The elastic constant C13 and volume per atom of crystals that contain bismuth

For a first look at crystals that contain bismuth, the table shows the elastic constant C13 and volume per atom of 7 of them, as calculated with PBEsol in the unnamed code.

| crystal | C13 (GPa) | volume per atom (Å³) |
|---|---|---|
| Ti3Nb3Bi2 (R32) | 125 | 18.3 |
| FeBi2 (I4/mcm) | 61 | 22.2 |
| Li7BiO6 (R3) | 54 | 9.8 |
| ThBi2 (P4/nmm) | 45 | 31.0 |
| MgGeBi2 (I-42d) | 31 | 34.0 |
| GaIn2Bi3 (I-4m2) | 31 | 35.8 |
| CaMg2Bi2 (P-3m1) | 21 | 29.5 |

There is a tendency here: a larger volume per atom usually goes along with a lower elastic constant C13. MgGeBi2 and CaMg2Bi2 go against this. With 34.0 Å³, MgGeBi2 has the larger volume per atom (for CaMg2Bi2 it is 29.5 Å³), but the elastic constant C13 of MgGeBi2, 31 GPa, is higher than that of CaMg2Bi2, 21 GPa.